Calculated minimum direct gap and effective hole mass for a set of crystals that contain zinc

Here are the calculated minimum direct gap and effective hole mass for 8 crystals that contain zinc, obtained with LAK in VASP 6.6.1. The geometries come from a prior relaxation with PBE. Unlike the other columns, the mean atomic mass follows directly from the formula.

```
crystal           minimum direct gap (eV)  mean atomic mass (u)  hole mass (mₑ)
Lu2ZnS4 (spinel)                      1.6                  77.7            0.53
Mg2Zn5CdS8 (R3m)                      2.6                  46.5            0.75
YbZnS2 (R-3m)                         3.6                  75.6            0.65
Mg2ZnCdO4 (R3m)                       2.1                  36.3            1.24
Zn3Cd5SeS7 (R3m)                      1.9                  66.3            0.48
Mg2Zn3Se5 (R3m)                       2.4                  64.0            0.46
Mg3Zn2O5 (R-3m)                       3.1                  28.4            1.27
Zn2SiSnN4 (Pc)                        1.9                  41.7            0.66
```

The effective hole mass ranges from 0.46 mₑ for Mg2Zn3Se5 to 1.27 mₑ for Mg3Zn2O5. Crystals with a larger effective hole mass mostly have a lower mean atomic mass, though not without exceptions. Lu2ZnS4 and Mg2Zn3Se5 go against this. The effective hole mass of Lu2ZnS4 is larger (0.53 mₑ against 0.46 mₑ), but its mean atomic mass is higher (77.7 u against 64.0 u).